Calculated elastic constant C11 and phonon-limited resistivity at 300 K of crystals of space group P4/mmm that contain molybdenum

Listed are 15 crystals of space group P4/mmm that contain molybdenum with their elastic constant C11 and phonon-limited resistivity at 300 K, all computed at the PBEsol level in the unnamed code.

| crystal | C11 (GPa) | resistivity from phonons at 300 K (μΩ cm) |
|---|---|---|
| NbWMo2 | 418 | 4 |
| TaMo2 | 447 | 5 |
| W3Mo | 507 | 5 |
| VMo7 | 425 | 6 |
| Nb5Mo3 | 384 | 7 |
| Ta5Mo3 | 376 | 9 |
| Ta3Mo | 301 | 11 |
| PtWMo2 | 403 | 13 |
| Nb2RuMo | 419 | 13 |
| NbMoSi4 | 321 | 17 |
| HfMoSi4 | 288 | 20 |
| NbMoGe4 | 276 | 22 |
| Ti2CuMo | 245 | 28 |
| Ti2Al5Mo | 177 | 43 |
| Al5RhMo2 | 222 | 67 |

The highest elastic constant C11 belongs to W3Mo (507 GPa), the lowest elastic constant C11 to Ti2Al5Mo (177 GPa). A higher elastic constant C11 tends to go with a lower phonon-limited resistivity at 300 K. Nb2RuMo and Nb5Mo3 run against the tendency. Nb2RuMo has the higher elastic constant C11, 419 GPa against 384 GPa, yet the higher phonon-limited resistivity at 300 K, 13 μΩ cm against 7 μΩ cm. The same reversal holds for VMo7 relative to NbWMo2: a higher elastic constant C11 (425 GPa against 418 GPa) together with a higher phonon-limited resistivity at 300 K (6 μΩ cm against 4 μΩ cm). The elastic constant C11 averages 443 GPa among the 3 crystals that contain tungsten and 323 GPa among the others.